Formation energy and mean nearest-neighbour distance in a set of crystals that contain indium

Below are formation energy and mean nearest-neighbour distance for 14 crystals that contain indium. They come from calculations with PBEsol, carried out in GPAW. The mean atomic masses were worked out from the formulas alone.

| crystal | structure | formation energy (eV/atom) | mean atomic mass (u) | mean nearest-neighbour distance (Å) |
|---|---|---|---|---|
| AlGaIn2SbAs3 | Amm2 | -0.211 | 84 | 2.542 |
| Sr3InN3 | P6_3/m | -0.521 | 60 | 2.317 |
| Al2GaIn3Sb6 | P3m1 | -0.090 | 100 | 2.704 |
| Ga2In2TeSe3 | Fmm2 | -0.409 | 92 | 2.659 |
| GaInBiP | R3m | -0.080 | 106 | 2.511 |
| AlInBiP | P3m1 | -0.069 | 95 | 2.512 |
| AlIn3SbP3 | Aem2 | -0.226 | 73 | 2.475 |
| In4NiAuSn4 | C2 | -0.138 | 119 | 2.686 |
| Al3InSbAs3 | Cm | -0.288 | 68 | 2.500 |
| AlIn2SbAs2 | P3m1 | -0.179 | 88 | 2.582 |
| Na2Li4InSb | R-3m | -0.352 | 39 | 2.935 |
| BaInPt | P-6m2 | -0.591 | 149 | 2.965 |
| InTlSe2 | I4/mcm | -0.487 | 119 | 2.811 |
| Mn2InB2 | Cmmm | -0.222 | 49 | 2.064 |

The highest formation energy in the table belongs to AlInBiP (-0.069 eV/atom), the lowest to BaInPt (-0.591 eV/atom). Sorting by formation energy does not bring the mean nearest-neighbour distances into any recognisable order. Among the 3 crystals that contain phosphorus, the mean formation energy is -0.125 eV/atom, compared with -0.317 eV/atom for the remaining ones.